Computed distance to the site's neighbours and change in volume per atom of bromine-doped crystals

All 8 bromine-doped crystals in the table were run through tblite with GFN1-xTB to obtain their distance to the site's neighbours and change in volume per atom.

| crystal | crystal structure | defect | mean distance to neighbours (Å) | change in volume (%) |
|---|---|---|---|---|
| TaMo3Se8 | P-6m2 | Br-doped, cell of 36 atoms | 2.983 | 1.08 |
| AgCl | rock salt | Br-doped, cell of 32 atoms | 2.882 | 1.00 |
| AlAs | zinc blende | Br-doped, cell of 54 atoms | 2.855 | 4.01 |
| WMoSe4 | P-3m1 | Br-doped, cell of 36 atoms | 2.794 | 0.30 |
| InMo6Se8 | R-3 | Br-doped, cell of 30 atoms | 2.757 | 1.56 |
| BeTe | zinc blende | Br-doped, cell of 54 atoms | 2.572 | 0.77 |
| CuCl | zinc blende | Br-doped, cell of 32 atoms | 2.519 | 0.94 |
| C | diamond | Br-doped, cell of 54 atoms | 1.984 | 5.62 |

Range of change in volume per atom: from 0.30 % for Br-doped WMoSe4 up to 5.62 % for Br-doped C. Across these crystals, distance to the site's neighbours and change in volume per atom do not follow each other in any evident way. Similar distance to the site's neighbours does not mean similar change in volume per atom here. Br-doped AgCl (2.882 Å) and Br-doped AlAs (2.855 Å) reach 1.00 % and 4.01 % respectively.